### Elastic constant C12, Debye temperature, basal-plane phonon-limited resistivity at 300 K and density of states near the Fermi level for crystals that contain nickel

Calculated values of elastic constant C12, Debye temperature, basal-plane phonon-limited resistivity at 300 K and density of states near the Fermi level for 9 crystals that contain nickel follow. Method: PBEsol. Program: unnamed code.

| crystal | C12 (GPa) | elastic Debye temperature (K) | basal-plane phonon-limited resistivity at 300 K (μΩ cm) | DOS within 0.2 eV of the Fermi level (states/eV per atom) |
|---|---|---|---|---|
| InNi2Cu (P4/mmm) | 123 | 387.9 | 10 | 0.4 |
| NiAgSn2 (P-3m1) | 80 | 259.3 | 7 | 0.4 |
| Al3NiPtIr (P4mm) | 151 | 368.5 | 14 | 0.3 |
| Zr3Al3NiCu2 (P-62m) | 84 | 459.7 | 97 | 0.5 |
| NbAl3Ni2 (P4/mmm) | 104 | 522.4 | 13 | 0.4 |
| GaNi5As (P4/mmm) | 140 | 455.5 | 15 | 0.2 |
| NiCu2Pt (P4/mmm) | 189 | 337.7 | 6 | 1.3 |
| InNi2Cu (I4/mmm) | 125 | 359.6 | 6 | 0.4 |
| NbNiGe (P6_3mc) | 137 | 440.0 | 167 | 0.6 |

Where the basal-plane phonon-limited resistivity at 300 K is higher, the Debye temperature is usually higher too. NbNiGe has a higher basal-plane phonon-limited resistivity at 300 K than NbAl3Ni2 (167 μΩ cm against 13 μΩ cm). Its Debye temperature is nevertheless lower: 440.0 K against 522.4 K.